### Lattice parameter a, maximum zone-centre phonon frequency without LO shift, minimum optical phonon frequency and formation energy computed for crystals of space group I4/m that contain sulfur

For 6 crystals of space group I4/m that contain sulfur, the lattice parameter a, maximum zone-centre phonon frequency without LO shift, minimum optical phonon frequency and formation energy given below were obtained from PET-OMat-S calculations performed with UPET 0.3.1.

| crystal | a (Å) | max. phonon at Γ, no LO shift (cm⁻¹) | min. optical phonon at Γ (cm⁻¹) | formation energy (eV/atom) |
|---|---|---|---|---|
| Pb5TeS4 | 9.6737 | 198 | −48 | −0.49 |
| Sr2CdTeS6 | 6.7604 | 240 | −150 | −0.77 |
| Hf5S4 | 10.0672 | 299 | 90 | −1.11 |
| Nb5S4 | 9.6739 | 361 | 134 | −0.88 |
| Sr2CdMoS6 | 6.4539 | 368 | −112 | −0.97 |
| Sr2CdWS6 | 6.6646 | 404 | −81 | −0.99 |

In general, a higher minimum optical phonon frequency is accompanied by a larger lattice parameter a. One departure from the trend involves Nb5S4 and Hf5S4: Nb5S4 has the higher minimum optical phonon frequency of the two (134 cm⁻¹ versus 90 cm⁻¹) but the smaller lattice parameter a (9.6739 Å versus 10.0672 Å). The lattice parameter a ranges from 6.4539 Å for Sr2CdMoS6 to 10.0672 Å for Hf5S4. The table reports imaginary phonon frequencies as negative numbers. Where such a value occurs, the corresponding structure is not stable in this form.